### Density and volume per atom for crystals of space group Imm2 that contain carbon

The following table gives density and volume per atom for 18 crystals of space group Imm2 that contain carbon. These are calculated values, obtained with VASP 6.6.1 at the r2SCAN level. The mean atomic mass column comes from the formula alone and involves no calculation.

| crystal | density (g/cm³) | mean atomic mass (u) | volume per atom (Å³) |
|---|---|---|---|
| K4HfCS6 | 2.588 | 44.9 | 28.828 |
| Si4GeC | 3.220 | 32.8 | 16.931 |
| TiSi4C5 | 3.364 | 22.0 | 10.873 |
| ZrSi2Ge2C | 4.361 | 50.8 | 19.336 |
| Si2GeSnC2 | 5.074 | 45.3 | 14.812 |
| Ge3C | 5.606 | 57.5 | 17.024 |
| Ge3C2 | 5.862 | 48.4 | 13.707 |
| Ge2Sn5C3 | 6.299 | 77.5 | 20.427 |
| HfSi2SnC2 | 7.031 | 62.9 | 14.855 |
| Ti2Mo2CN3 | 7.060 | 42.7 | 10.045 |
| Hf2Ti2NbC5 | 8.890 | 60.6 | 11.313 |
| Hf2Ti2NbC4N | 9.002 | 60.8 | 11.209 |
| Ti2Ta2NbC5 | 9.384 | 61.1 | 10.804 |
| ZrHfTa2NbC5 | 11.091 | 78.5 | 11.747 |
| Hf2NbCN2 | 11.755 | 81.7 | 11.535 |
| TiTa2W2C5 | 13.065 | 83.8 | 10.644 |
| ZrTa2W2C5 | 13.121 | 88.1 | 11.148 |
| HfTa2W2C5 | 14.558 | 96.8 | 11.043 |

At the top of the range for density is HfTa2W2C5, with 14.558 g/cm³. At the bottom is K4HfCS6, with 2.588 g/cm³. Crystals whose density is higher mostly show a higher mean atomic mass as well. Ti2Mo2CN3 and ZrSi2Ge2C are an exception: the density of Ti2Mo2CN3 is higher (7.060 g/cm³ against 4.361 g/cm³), but its mean atomic mass of 42.7 u is lower than that of ZrSi2Ge2C (50.8 u). The lower density of ZrSi2Ge2C follows from the space its atoms occupy. Its volume per atom is 19.336 Å³, against 10.045 Å³ for Ti2Mo2CN3, which outweighs the higher mean atomic mass. Hf2Ti2NbC5 and Ge2Sn5C3 should be flagged as well. In spite of the higher density of Hf2Ti2NbC5 (8.890 g/cm³, compared with 6.299 g/cm³ for Ge2Sn5C3), the mean atomic mass of Hf2Ti2NbC5 is lower, at 60.6 u against 77.5 u. For Ge2Sn5C3, the volume per atom is 20.427 Å³, against 11.313 Å³ for Hf2Ti2NbC5. That is why Ge2Sn5C3 is the less dense crystal, even though its atoms are heavier. Down one group of the periodic table, the density climbs step by step: TiTa2W2C5 13.065 g/cm³, ZrTa2W2C5 13.121 g/cm³, HfTa2W2C5 14.558 g/cm³. The 3 crystals that contain tungsten have a mean density of 13.581 g/cm³, against 6.706 g/cm³ for the remainder.